# Crystals of space group Pm that contain phosphorus: band gaps

The following table contains calculated values: the band gaps of 9 crystals of space group Pm that contain phosphorus, obtained with mBJ in VASP 6.6.1. The geometries entering these calculations come from an earlier relaxation with PBE. The mean atomic mass is included for reference. It is derived from the formula, not from the calculations.

```
crystal     band gap (eV)  mean atomic mass (u)
Li10PNCl4             2.7                    16
Al2Ga2AsP3            2.2                    45
AlGa2InP4             2.0                    51
AlIn5P6               1.7                    66
GaIn3P4               1.5                    67
GaIn5P6               1.4                    69
AlBP2                 1.4                    25
GaIn5As4P2            0.6                    84
Ga4SbAs2P             0.5                    73
```

As the mean atomic mass increases, the band gap mostly decreases. AlIn5P6 and AlBP2 form an exception: with mean atomic mass values of 66 u and 25 u, the band gap of AlIn5P6 (1.7 eV) is larger than that of AlBP2 (1.4 eV).

Li10PNCl4 shows the largest band gap in the table (2.7 eV), while the smallest belongs to Ga4SbAs2P (0.5 eV). A mean band gap of 1.1 eV is found for the 3 crystals that contain arsenic, compared with 1.8 eV for the rest.

Some of these crystals exist only on paper, and calculations of this kind do not show whether all of them can be made.